I calculated the density, volume per atom and band gap of 13 crystals of space group Fm-3m with PBEsol in Quantum ESPRESSO, and the table below lists the results.

| crystal | density (g/cm³) | volume per atom (Å³) | band gap (eV) |
|---|---|---|---|
| RbK2ScCl6 | 2.1 | 32.82 | 4.1 |
| RbLiTa2O6 | 7.2 | 12.61 | 2.2 |
| Ba2CaMoO6 | 5.8 | 14.52 | 2.1 |
| Cs2LiMoF6 | 5.1 | 15.73 | 1.9 |
| Rb2PtBr6 | 5.0 | 30.95 | 1.1 |
| Cs2AgSbBr6 | 4.8 | 33.97 | 0.6 |
| Cs2AlInH6 | 4.3 | 16.05 | 0.2 |
| Sr2AlBiO6 | 6.7 | 12.53 | 0.2 |
| Nb3Al | 7.4 | 17.12 | 0.0 |
| Ba2MgWS6 | 5.0 | 22.53 | 0.0 |
| Sr2NiMoSe6 | 5.8 | 23.13 | 0.0 |
| Rb2InCuCl6 | 3.7 | 24.94 | 0.0 |
| ZrTaPb2O6 | 9.5 | 13.72 | 0.0 |

Mean band gap: 1.9 eV over the 4 crystals that contain rubidium, 0.6 eV over the rest. The band gap and the density appear unrelated here. As a rule, band gaps from PBEsol fall short of the measured ones.